Computed estimated Vickers hardness, elastic constant C33 and elastic constant C44 of crystals that contain phosphorus

Below are PBE values of estimated Vickers hardness, elastic constant C33 and elastic constant C44 for 16 crystals that contain phosphorus, obtained with Quantum ESPRESSO 7.5.

```
crystal    structure  estimated Vickers hardness (GPa)  C33 (GPa)  C44 (GPa)
AlB2PN2         P3m1                             19.24        516        130
Al2PN            R3m                              7.90        270         53
GaP             R-3m                              7.55        174         44
Ga2PN          P-4m2                              9.75        152         79
Al3As2P         P3m1                              6.40        145         37
Ga3As2P         P3m1                              6.61        140         39
Al2InAsP2       P3m1                              5.71        139         33
Al4SbAsP2        R3m                              5.92        137         34
Al3SbAsP        P3m1                              5.60        130         32
GaIn2P3         P3m1                              5.34        130         32
AlGa4P5          I-4                              7.60        126         64
AlIn2AsP2       P3m1                              5.08        123         29
Al2GaInP4      P-4m2                              6.46        114         54
Al2AsP         P-4m2                              6.60        114         56
AlGa2As2P      I-4m2                              6.56        109         54
In3SbP2        I-4m2                              3.80         72         32
```

A higher elastic constant C44 tends to go with a higher estimated Vickers hardness. Al2GaInP4 and Ga3As2P run against this trend. The elastic constant C44 of Al2GaInP4 is higher (54 GPa against 39 GPa), but its estimated Vickers hardness is lower (6.46 GPa against 6.61 GPa). Al2AsP and Al2PN also deviate, since Al2AsP has the higher elastic constant C44 (56 GPa vs. 53 GPa) but the lower estimated Vickers hardness (6.60 GPa vs. 7.90 GPa). Averaged over the 3 crystals that contain nitrogen, the estimated Vickers hardness is 12.30 GPa. The remaining crystals average 6.09 GPa. Among these crystals, AlB2PN2 shows the highest estimated Vickers hardness and In3SbP2 the lowest, with 19.24 GPa and 3.80 GPa.